The longitudinal speed of sound and formation energy of 17 crystals of two elements were obtained from vdW-DF-C09 calculations run in SIESTA 5.4.2, and the results are tabulated here. The mean atomic mass was obtained from the formula of each crystal, not from the calculations.

\begin{tabular}{lrrrr}
\hline
crystal & structure & longitudinal speed of sound (km/s) & formation energy (eV/atom) & mean atomic mass (u) \\
\hline
LaAu & CsCl type & 3.1 & -0.660 & 168 \\
LaCu & CsCl type & 3.1 & 0.002 & 101 \\
CdSb2 & Pna2\_1 & 3.3 & 0.161 & 119 \\
SnSb & rock salt & 3.7 & -0.051 & 120 \\
LaZn & CsCl type & 3.9 & -0.292 & 102 \\
PdSe2 & Pa-3 & 4.1 & -0.255 & 88 \\
RhW & WC type & 5.4 & -0.076 & 143 \\
RuW & WC type & 5.6 & 0.094 & 142 \\
ZnO & wurtzite & 5.8 & -1.651 & 41 \\
ZnO & rock salt & 5.9 & -1.719 & 41 \\
WO3 & Cmcm & 6.3 & -2.317 & 58 \\
IrO2 & Pa-3 & 6.4 & -1.101 & 75 \\
Mg3P2 & P-3m1 & 6.8 & -0.663 & 27 \\
WO3 & P4/nmm & 6.8 & -2.315 & 58 \\
WO3 & P6/mmm & 7.3 & -2.286 & 58 \\
WO3 & ReO3 type & 7.8 & -2.296 & 58 \\
RuO2 & Pa-3 & 8.3 & -1.392 & 44 \\
\hline
\end{tabular}

Similar formation energies did not mean similar longitudinal speeds of sound. LaAu and Mg3P2 had formation energies of -0.660 eV/atom and -0.663 eV/atom but longitudinal speeds of sound of 3.1 km/s and 6.8 km/s. In most cases, a higher formation energy went with a lower longitudinal speed of sound. RuW and LaAu went against this. With a formation energy of 0.094 eV/atom, RuW exceeded LaAu, at -0.660 eV/atom, yet the longitudinal speed of sound of RuW was 5.6 km/s and thus higher than the 3.1 km/s of LaAu. Of the crystals in the table, 3 contain lanthanum. Their longitudinal speed of sound averaged 3.4 km/s, whereas the others averaged 6.0 km/s.